## Calculated phonon-limited resistivity at 300 K, maximum zone-centre phonon frequency without LO shift and Young's modulus of crystals that contain nitrogen

The table below lists the phonon-limited resistivity at 300 K, maximum zone-centre phonon frequency without LO shift and Young's modulus of 9 crystals that contain nitrogen, as calculated with PBEsol in the unnamed code.

\begin{tabular}{lrrr}
\hline
crystal & resistivity from phonons at 300 K (μΩ cm) & max. phonon at Γ, no LO shift (cm⁻¹) & Young's modulus (GPa) \\
\hline
Zr2Ta2CN (P3m1) & 70.8 & 614.79 & 176.66 \\
Zr2RuN (P6\_3/mmc) & 42.0 & 506.62 & 224.16 \\
Ta2WN3 (P-6) & 36.5 & 670.14 & 373.57 \\
HfTaVN3 (P-6) & 43.4 & 714.19 & 395.64 \\
Ta2VN3 (P-62m) & 20.9 & 714.48 & 470.76 \\
Nb2Mo3N5 (P-6m2) & 47.5 & 606.72 & 507.73 \\
TaWMo2N4 (Pmm2) & 30.2 & 593.58 & 515.66 \\
TiTaNbN3 (Amm2) & 28.3 & 593.81 & 518.19 \\
NbW2CN2 (Cm) & 17.2 & 675.94 & 616.46 \\
\hline
\end{tabular}

An inverse relation between phonon-limited resistivity at 300 K and Young's modulus is observed: a higher phonon-limited resistivity at 300 K mostly goes with a lower Young's modulus. A counterexample is Nb2Mo3N5, whose phonon-limited resistivity at 300 K (47.5 μΩ cm) is higher than that of Ta2WN3 (36.5 μΩ cm) but whose Young's modulus (507.73 GPa) is higher than the value for Ta2WN3 (373.57 GPa). The mean phonon-limited resistivity at 300 K is 28.0 μΩ cm among the 3 crystals that contain tungsten and 42.1 μΩ cm among those that do not.